# Calculated density and volume per atom of crystals of space group R-3

Listed: density and volume per atom of 11 crystals of space group R-3, computed with PET-OMat-S in UPET. The mean atomic mass is not a calculated result. It follows from the formula.

| crystal | density (g/cm³) | volume per atom (Å³) | mean atomic mass (u) |
|---|---|---|---|
| Al2O3 | 3.673 | 9.218 | 20.39 |
| Li2NbAsO6 | 4.622 | 9.977 | 27.77 |
| Li3VF6 | 2.790 | 11.054 | 18.57 |
| LiTaO3 | 6.787 | 11.542 | 47.18 |
| NaSbO3 | 4.708 | 13.596 | 38.55 |
| Ni3PtAs8 | 8.003 | 16.782 | 80.88 |
| ScInF6 | 3.385 | 16.786 | 34.22 |
| Mo6PbS8 | 5.968 | 19.280 | 69.29 |
| Cr2Se3 | 5.486 | 20.637 | 68.18 |
| La2WO6 | 4.952 | 20.778 | 61.96 |
| Y3Ag4 | 7.068 | 23.433 | 99.74 |

The highest density is found for Ni3PtAs8 (8.003 g/cm³), the lowest for Li3VF6 (2.790 g/cm³). A higher mean atomic mass mostly goes with a higher density here. Against this trend, the density of Cr2Se3 (5.486 g/cm³) is lower than that of LiTaO3 (6.787 g/cm³), even though the mean atomic mass of Cr2Se3 (68.18 u) is higher than that of LiTaO3 (47.18 u). The lower density of Cr2Se3 despite its heavier atoms is due to the volume per atom, 20.637 Å³ against 11.542 Å³ for LiTaO3. Since density is mean atomic mass over volume per atom, the extra volume accounts for the difference.